VASP was used with PBE for all entries. The table holds band gap, surface energy and electron affinity. It covers 13 films that contain barium.

\begin{tabular}{lrrrrr}
\hline
crystal & crystal structure & film & band gap (eV) & surface energy (J/m²) & electron affinity (eV) \\
\hline
BaF2(111) & fluorite & 18.0 Å & 6.10 & 0.276 & 1.12 \\
BaTe(110) & rock salt & 17.5 Å & 1.31 & 0.502 & 2.63 \\
BaCl2(110) & fluorite & 7.7 Å & 4.55 & 0.263 & 1.42 \\
Ba2LaNbO6(010) & C2/m & 12.3 Å & 2.49 & 0.919 & 2.46 \\
BaCuP(11-20) & P6\_3/mmc & 6.3 Å & 0.36 & 0.682 & 2.82 \\
BaGa2As2(010) & P2\_1/c & 5.1 Å & 0.72 & 0.571 & 2.68 \\
BaAg2S2(11-20) & P-3m1 & 8.8 Å & 1.07 & 0.388 & 3.01 \\
BaSn2PbO6(100) & I-42m & 11.7 Å & 0.88 & 0.938 & 4.89 \\
BaSeS(010) & Cc & 9.9 Å & 1.25 & 0.496 & 3.12 \\
Ba3BiN(10-10) & P6\_3/mmc & 13.5 Å & 0.43 & 0.369 & 2.62 \\
Ba2TiO4(001) & I4/mmm & 20.2 Å & 1.81 & 0.338 & 1.37 \\
BaO2(001) & I4/mmm & 3.5 Å & 2.78 & 0.249 & 1.48 \\
Ba3ZnP2S(110) & P4/mmm & 9.9 Å & 0.48 & 0.316 & 2.83 \\
\hline
\end{tabular}

BaF2(111) has the largest band gap in the table, at 6.10 eV. BaCuP(11-20) has the smallest, at 0.36 eV. The electron affinity tends to go against the band gap. Crystals whose band gap is larger mostly have an electron affinity that is smaller. BaSeS(010) and Ba3BiN(10-10) break this trend. BaSeS(010) has the larger band gap of the two, 1.25 eV against 0.43 eV. Yet its electron affinity is larger: 3.12 eV against 2.62 eV. BaSn2PbO6(100) and BaCuP(11-20) break the tendency too. BaSn2PbO6(100) has the larger band gap, with 0.88 eV against 0.36 eV. Yet its electron affinity is larger. It is 4.89 eV, against 2.82 eV for BaCuP(11-20).